# Crystals of two elements: volume per atom and density

Below are calculated volume per atom and density for 9 crystals of two elements. Method: BLYP+D3(BJ), program: VASP. The mean atomic mass column isn't a calculated result. It follows directly from the formula.

```
crystal    structure  volume per atom (Å³)  mean atomic mass (u)  density (g/cm³)
Au2Pb    cubic Laves                 21.80                 200.4             15.3
WC              Cmmm                 11.69                  97.9             13.9
Fe3W      Cu3Au type                 11.61                  87.8             12.6
Ag3Au     Cu3Au type                 17.24                 130.1             12.5
HgTe           I-4m2                 28.50                 164.1              9.6
LiIn           Fd-3m                 18.52                  60.9              5.5
CaSe     zinc blende                 33.90                  59.5              2.9
BN              Fmm2                  8.74                  12.4              2.4
CaCl2         rutile                 27.82                  37.0              2.2
```

- Of all the crystals here, BN has the smallest volume per atom, 8.74 Å³, and CaSe the largest, 33.90 Å³.
- I don't see any clear relation between density and volume per atom in this table.
- Mean atomic mass in u, divided by volume per atom in Å³, times 1.6605, gives the density in g/cm³.